On the mean nearest-neighbour distance, shear modulus and maximum zone-centre phonon frequency without LO shift of crystals of space group P3m1

What follows is a table of 13 crystals of space group P3m1 together with their mean nearest-neighbour distance, shear modulus and maximum zone-centre phonon frequency without LO shift. The values are not measured but calculated, using PBE as implemented in VASP. The mean atomic mass is listed alongside the calculated values, although it follows simply from the composition given by the formula.

```
crystal      mean atomic mass (u)  mean nearest-neighbour distance (Å)  shear modulus (GPa)  max. phonon at Γ, no LO shift (cm⁻¹)
In3NiAg                     102.2                                 2.74                   27                                   191
ScCuTe2                      90.9                                 2.67                   23                                   218
Cd2HgTe2S                   118.8                                 2.72                   14                                   244
Mg3Te2Se                     67.8                                 2.70                   14                                   293
Mg5HgTe4Se2                  82.5                                 2.71                   13                                   302
Zn4TeSeS2                    66.5                                 2.43                   27                                   312
ScAlAs2                      55.4                                 2.53                   15                                   318
InAgPCl                      72.3                                 2.50                   17                                   318
Al2InP3                      43.6                                 2.41                   41                                   428
Si3Ge                        39.2                                 2.38                   59                                   481
Zn2Be2SeS3                   40.5                                 2.21                   39                                   590
HfMoC                        95.5                                 2.19                   59                                   612
SiSnC2                       42.7                                 1.99                  114                                   831
```

The maximum zone-centre phonon frequency without LO shift and the mean nearest-neighbour distance tend to run in opposite directions: where the maximum zone-centre phonon frequency without LO shift is higher, the mean nearest-neighbour distance is mostly smaller. Compare Mg5HgTe4Se2 and ScCuTe2. Although the maximum zone-centre phonon frequency without LO shift of Mg5HgTe4Se2 is higher (302 cm⁻¹ against 218 cm⁻¹), its mean nearest-neighbour distance (2.71 Å) is larger than the 2.67 Å of ScCuTe2. Grouping the crystals shows a mean maximum zone-centre phonon frequency without LO shift of 274 cm⁻¹ for the 5 that contain tellurium, set against 471 cm⁻¹ for all the others.